### Calculated density and volume per atom for crystals of space group C2/m

The table lists the density and volume per atom of 17 crystals of space group C2/m, calculated with PBE in Quantum ESPRESSO 7.5. One column is not a calculated result: the mean atomic mass, which is fixed by the formula.

\begin{tabular}{lrrr}
\hline
crystal & density (g/cm³) & volume per atom (Å³) & mean atomic mass (u) \\
\hline
MgAl10In & 3.18 & 17.81 & 34.1 \\
SnC3O8 & 3.44 & 11.39 & 23.6 \\
Rb2MoO4 & 3.68 & 21.35 & 47.3 \\
Sc5AlN6 & 4.21 & 11.03 & 28.0 \\
SiGe2Sn & 4.72 & 25.68 & 73.0 \\
Sr4NbAsO8 & 5.03 & 15.25 & 46.2 \\
Sr4NbSbO8 & 5.09 & 16.14 & 49.5 \\
Co2NiRuSi8 & 5.15 & 13.51 & 41.9 \\
Co4RuSi10 & 5.18 & 13.20 & 41.2 \\
In2Ge2O7 & 5.48 & 13.42 & 44.3 \\
Sr4NbBiO8 & 5.53 & 16.73 & 55.7 \\
ZrTi & 5.65 & 20.44 & 69.5 \\
TaAl4 & 5.66 & 16.95 & 57.8 \\
SnO & 5.73 & 19.52 & 67.4 \\
In3Ag5O4 & 6.45 & 20.34 & 79.0 \\
Te & 6.47 & 32.76 & 127.6 \\
ZrHf & 9.74 & 22.99 & 134.9 \\
\hline
\end{tabular}

At the top of the range of density is ZrHf with 9.74 g/cm³. At the bottom is MgAl10In with 3.18 g/cm³. A higher mean atomic mass mostly goes with a higher density in this table. Against this tendency, SiGe2Sn has a higher mean atomic mass than In2Ge2O7 (73.0 u against 44.3 u) and still a lower density (4.72 g/cm³ against 5.48 g/cm³). Density is mean atomic mass over volume per atom. So even though SiGe2Sn has heavier atoms than In2Ge2O7, their larger volume, 25.68 Å³ per atom against 13.42 Å³, makes it the less dense of the two. For Sr4NbAsO8 5.03 g/cm³, Sr4NbSbO8 5.09 g/cm³, Sr4NbBiO8 5.53 g/cm³, where a single element moves down its group, the density rises every time.